## Calculated density and volume per atom for crystals of space group Cm

For 12 crystals of space group Cm, we calculated the density and volume per atom with PET-MAD-S 1.6, using UPET 0.3.1. The results are given below. The mean atomic mass is not a calculated result but follows directly from the chemical formula.

```
crystal     mean atomic mass (u)  density (g/cm³)  volume per atom (Å³)
Ge3Sn5Pb2                 122.58             6.21                 32.76
Pb6Te3SeS2                147.42             7.77                 31.51
GaIn2Sb2P                  95.64             5.38                 29.52
Ir3Te2Se4                 127.53            10.01                 21.15
SnGeSiC                    57.86             5.25                 18.30
Zr3HfSi8                   56.40             5.65                 16.57
SiGe2C                     46.34             4.81                 16.01
B2SbAs                     54.58             5.72                 15.85
GaB3P4                     28.26             3.47                 13.52
Ga5InN6                    45.62             6.30                 12.03
ScAlGa4N6                  36.24             5.15                 11.69
TaW3C2N2                   98.06            15.50                 10.51
```

Where the volume per atom is larger, the mean atomic mass is usually higher too. The trend does not hold for SiGe2C and TaW3C2N2. Although the volume per atom of SiGe2C is larger (16.01 Å³ compared with 10.51 Å³), its mean atomic mass is lower, at 46.34 u against 98.06 u. The 3 crystals that contain nitrogen have a mean volume per atom of 11.41 Å³, compared with 21.69 Å³ for the others.